Basal-plane product of resistivity and mean free path, shear modulus and basal-plane Drude plasma energy computed for crystals of three elements

What follows is a table of basal-plane product of resistivity and mean free path, shear modulus and basal-plane Drude plasma energy for 14 crystals of three elements, computed with PBEsol in the unnamed plane-wave code.

| crystal | structure | basal-plane product of resistivity and mean free path (×10⁻¹⁶ Ω m²) | shear modulus (GPa) | basal-plane Drude plasma energy (eV) |
|---|---|---|---|---|
| Hf2CO | P-3m1 | 28.9 | 130.4 | 2.93 |
| TiTaB2 | P4/mmm | 9.1 | 136.6 | 6.32 |
| TaAl2Cu | P4/mmm | 16.4 | 93.7 | 4.91 |
| TiWN | P3m1 | 10.4 | 142.5 | 5.29 |
| PtRhIr2 | I4/mmm | 4.0 | 179.9 | 8.73 |
| SrRhAs | P6_3/mmc | 8.1 | 31.2 | 5.86 |
| SrGa2Pt3 | P6/mmm | 36.9 | 69.2 | 3.14 |
| NbVC2 | P-6m2 | 10.7 | 109.7 | 4.67 |
| NbAl2Ru3 | P4/mmm | 13.8 | 114.9 | 4.98 |
| In2Ni3Ag | P-6m2 | 14.9 | 47.7 | 3.75 |
| Ti2CuRh | P4mm | 11.3 | 64.0 | 3.68 |
| In2Ni3Ag | P6/mmm | 11.4 | 41.3 | 4.15 |
| TaAl3Ni2 | P4/mmm | 13.0 | 87.7 | 4.72 |
| ZrTaCu2 | P-6m2 | 13.3 | 40.4 | 4.40 |

- Of the crystals in the table, SrGa2Pt3 has the largest basal-plane product of resistivity and mean free path (36.9 ×10⁻¹⁶ Ω m²) and PtRhIr2 the smallest basal-plane product of resistivity and mean free path (4.0 ×10⁻¹⁶ Ω m²).
- As a rough guide, the crystals whose basal-plane product of resistivity and mean free path is larger are mostly the ones whose basal-plane Drude plasma energy is lower.
- The tendency does not hold for TaAl2Cu and Ti2CuRh. Although TaAl2Cu has a larger basal-plane product of resistivity and mean free path (16.4 ×10⁻¹⁶ Ω m² against 11.3 ×10⁻¹⁶ Ω m²), its basal-plane Drude plasma energy (4.91 eV) is higher than that of Ti2CuRh (3.68 eV).
- Another pair that does not fit is NbAl2Ru3 and NbVC2. Although NbAl2Ru3 has the larger basal-plane product of resistivity and mean free path, at 13.8 ×10⁻¹⁶ Ω m² versus 10.7 ×10⁻¹⁶ Ω m², its basal-plane Drude plasma energy is higher: 4.98 eV against 4.67 eV for NbVC2.
- Averaged over the 3 crystals that contain rhodium, the basal-plane product of resistivity and mean free path is 7.8 ×10⁻¹⁶ Ω m². For the remaining crystals the mean is 16.3 ×10⁻¹⁶ Ω m².